**Crystals that contain bismuth: minimum direct gaps**

Using VASP 6.6.1 and r2SCAN+rVV10, the minimum direct gaps were calculated for 9 crystals that contain bismuth, as listed in the table below. The structures used here come from an earlier relaxation with PBE+D3(BJ). The column for the mean atomic mass is taken from the formula rather than from the calculations.

| crystal | minimum direct gap (eV) | mean atomic mass (u) |
|---|---|---|
| ScBi2SbTe6 (R3m) | 0.6 | 135.03 |
| BiSbTe3 (Cm) | 0.2 | 142.71 |
| NbBiC2 (R3m) | 1.1 | 81.48 |
| Bi2Te2S (R3m) | 0.8 | 141.04 |
| BiSbTe3 (Pmc2_1) | 0.6 | 142.71 |
| ScBi2SbS6 (R3m) | 1.0 | 77.70 |
| ScBi2SbSe6 (R3m) | 0.6 | 105.85 |
| BiF5 (I4/m) | 2.6 | 50.66 |
| YBi2SbS6 (Cm) | 1.3 | 82.10 |

Of all the crystals listed, BiF5 comes out with the largest minimum direct gap (2.6 eV), while BiSbTe3 (Cm) has the smallest (0.2 eV). Crystals with a higher mean atomic mass mostly have a smaller minimum direct gap. It does not hold for Bi2Te2S and ScBi2SbSe6. Here the crystal with the higher mean atomic mass, Bi2Te2S (141.04 u against 105.85 u), is also the one whose minimum direct gap is larger (0.8 eV against 0.6 eV). Likewise, YBi2SbS6 does not follow the pattern relative to ScBi2SbS6. Its mean atomic mass is higher (82.10 u, compared with 77.70 u for ScBi2SbS6), and yet its minimum direct gap of 1.3 eV is larger than the value of 1.0 eV for ScBi2SbS6. On average, the minimum direct gap comes to 0.7 eV for the 6 crystals that contain antimony and to 1.5 eV for the remaining ones.